Listed below are 19 crystals of four elements. For each, the effective electron mass, minimum direct gap and effective hole mass were obtained by calculation with LDA in SIESTA. All calculations use structures relaxed beforehand with PBE.

| crystal | structure | electron mass (mₑ) | minimum direct gap (eV) | hole mass (mₑ) |
|---|---|---|---|---|
| Cs2GePbI6 | P4/mmm | 0.164 | 0.8 | 0.11 |
| Li2Zn2AsP | R3m | 0.072 | 0.9 | 0.15 |
| NaLiAg2Te2 | P-3m1 | 0.061 | 0.4 | 0.15 |
| HgSnPb4Se6 | P-3m1 | 0.128 | 0.3 | 0.23 |
| YScAl2N4 | Pmm2 | 0.346 | 0.8 | 0.41 |
| Tl2CdSnTe4 | I-42m | 0.166 | 0.5 | 0.43 |
| ScAlInN3 | Imm2 | 0.508 | 1.8 | 0.48 |
| Sc2InBN4 | I-4m2 | 0.582 | 0.6 | 0.49 |
| Mg8Te3Se4S | P3m1 | 0.195 | 1.4 | 0.53 |
| ZrTiPb2O6 | Amm2 | 0.326 | 2.2 | 0.59 |
| AlInB2N4 | R3m | 0.449 | 1.0 | 0.85 |
| Sr2ZrSnO6 | P4/mmm | 0.305 | 2.5 | 1.32 |
| Ca2TiSnO6 | P4/mmm | 0.631 | 2.4 | 1.40 |
| ZrSiGe2O6 | P4/mmm | 0.226 | 1.2 | 1.49 |
| K3TaNb2O9 | P4mm | 0.399 | 2.2 | 1.64 |
| LiYZr2O6 | Amm2 | 0.546 | 3.8 | 1.71 |
| Cs2Al2SO3 | R-3m | 0.333 | 3.3 | 1.84 |
| ZnSi2SnO7 | C2 | 0.379 | 2.9 | 2.10 |
| Ba2ZnHgO4 | P2 | 0.683 | 1.6 | 5.02 |

Crystals with a larger minimum direct gap tend to have a larger effective hole mass as well. An exception is Sr2ZrSnO6 compared with Ba2ZnHgO4. Although Sr2ZrSnO6 has the larger minimum direct gap, 2.5 eV against 1.6 eV, its effective hole mass of 1.32 mₑ is smaller than the 5.02 mₑ of Ba2ZnHgO4.

Not all of these crystals are necessarily accessible in practice. Calculations of this kind do not settle the question, and some of the crystals exist only on paper.